### Selected crystals that contain sulfur and their calculated shear modulus and band gap

The following table presents the shear modulus and band gap of 12 crystals that contain sulfur, as calculated with WC using SIESTA.

```
crystal	structure	shear modulus (GPa)	band gap (eV)
Li2S	P6_3/mmc	23.99	3.32
Li8Se3S	Pm-3m	26.46	3.05
Na3SI	Pm-3m	12.39	2.52
Al2S3	R-3c	56.82	2.37
Zn4TeSe2S	Pmm2	24.81	0.93
Zn6Te3Se2S	P31m	24.39	0.62
Sn2SeS3	R-3m	24.59	0.55
SnPbSeS	R3m	32.66	0.39
Mg3SO2	P-3m1	78.62	0.24
Pb4Se3S	Pm-3m	30.84	0.23
Na2HgSI	P4/mmm	9.21	0.00
ZnSnS2	R-3m	29.09	0.00
```

The values given here reveal no systematic dependence of the band gap on the shear modulus. Of all the entries, Mg3SO2 shows the highest shear modulus (78.62 GPa), while Na2HgSI shows the lowest shear modulus (9.21 GPa). Although the shear modulus of Li2S (23.99 GPa) is close to that of Zn6Te3Se2S (24.39 GPa), the two crystals differ markedly in band gap: 3.32 eV against 0.62 eV.